### Computed values of net spin moment per atom and density of states near the Fermi level for crystals of space group Fmmm

The table lists the net spin moment per atom and density of states near the Fermi level of 7 crystals of space group Fmmm, as calculated with r2SCAN in VASP. Prior to these calculations, all structures were relaxed using PBEsol.

```json
[
  {"crystal": "FeNiB", "net moment per atom (μB)": 0.815, "DOS within 0.2 eV of the Fermi level (states/eV per atom)": 0.6},
  {"crystal": "CoRu2", "net moment per atom (μB)": 1.252, "DOS within 0.2 eV of the Fermi level (states/eV per atom)": 1.1},
  {"crystal": "Co3Rh2", "net moment per atom (μB)": 1.461, "DOS within 0.2 eV of the Fermi level (states/eV per atom)": 1.1},
  {"crystal": "Co7Pd", "net moment per atom (μB)": 1.658, "DOS within 0.2 eV of the Fermi level (states/eV per atom)": 0.8},
  {"crystal": "Mn2Co", "net moment per atom (μB)": 1.685, "DOS within 0.2 eV of the Fermi level (states/eV per atom)": 1.1},
  {"crystal": "Co7Ir", "net moment per atom (μB)": 1.733, "DOS within 0.2 eV of the Fermi level (states/eV per atom)": 0.8},
  {"crystal": "Fe3Co2", "net moment per atom (μB)": 2.323, "DOS within 0.2 eV of the Fermi level (states/eV per atom)": 0.6}
]
```

The largest net spin moment per atom in the table is found for Fe3Co2 (2.323 μB), the smallest for FeNiB (0.815 μB). For these crystals, the density of states near the Fermi level cannot be judged from the net spin moment per atom, as no clear trend is seen. Although Co7Pd and Mn2Co have almost equal net spin moments per atom, 1.658 μB and 1.685 μB, their densities of states near the Fermi level are clearly different, at 0.8 states/eV per atom and 1.1 states/eV per atom.